The table lists the band gap, volume per atom and density of 6 crystals of space group Pmm2 that contain phosphorus, calculated with PBEsol in VASP. The mean atomic mass is derived from the formula alone.

| crystal | band gap (eV) | volume per atom (Å³) | mean atomic mass (u) | density (g/cm³) |
|---|---|---|---|---|
| Al2GaBP4 | 0.702 | 17.95 | 32.3 | 3.0 |
| Ca3AsP | 1.134 | 31.51 | 45.2 | 2.4 |
| Al2GaInP4 | 1.421 | 21.47 | 45.3 | 3.5 |
| Al2InBSb2AsP | 0.000 | 23.66 | 66.1 | 4.6 |
| TaWMo4P6 | 0.000 | 14.38 | 77.9 | 9.0 |
| Ga5InSb5P | 0.000 | 27.99 | 91.9 | 5.5 |

In most cases, a crystal with a larger band gap has a lower density. Al2GaInP4 has a larger band gap than Al2GaBP4 (1.421 eV against 0.702 eV). Its density, at 3.5 g/cm³, is nevertheless higher than the 3.0 g/cm³ of Al2GaBP4.